# Table of crystals that contain bismuth with minimum direct gap, formation energy and density

Here are 12 crystals that contain bismuth with their minimum direct gap, formation energy and density. These values come from PBEsol calculations run in the unnamed code.

```
crystal        structure  minimum direct gap (eV)  formation energy (eV/atom)  density (g/cm³)
TaPb2BiO6           Pmm2                      1.6                     −1.7100            8.952
TaBiO4              Cmmm                      1.7                     −2.1218            8.924
CrBiO3               R3c                      1.2                     −1.6109            8.873
Ba2TaBiO6           C2/m                      2.4                     −2.6194            8.139
YBiO4               C2/c                      0.8                     −2.0885            7.675
Ba2BiSbO6            R-3                      2.7                     −2.1136            7.489
NaBiO2              R-3m                      1.5                     −1.3190            7.307
Sr2ScBiO6            R-3                      2.2                     −2.5160            6.365
GaCu2BiSe4           I-4                      1.0                     −0.2697            6.191
AgBiF4              Cmmm                      1.5                     −1.8073            6.024
KBi4IO6           P6/mmm                      2.0                     −1.1388            5.993
Ba2SrCaLi4Bi4       C2/m                      0.5                     −0.8694            5.990
```

Looking down the columns, crystals with a larger minimum direct gap usually show a lower formation energy. For KBi4IO6 and YBiO4, the minimum direct gap is 2.0 eV and 0.8 eV, and the formation energy is −1.1388 eV/atom and −2.0885 eV/atom. Here the crystal with the larger minimum direct gap has the higher formation energy, against the tendency. The largest minimum direct gap in the table belongs to Ba2BiSbO6 (2.7 eV). The smallest belongs to Ba2SrCaLi4Bi4 (0.5 eV). Averaged over the 9 crystals that contain oxygen, the minimum direct gap comes to 1.8 eV, compared with 1.0 eV for the remaining ones.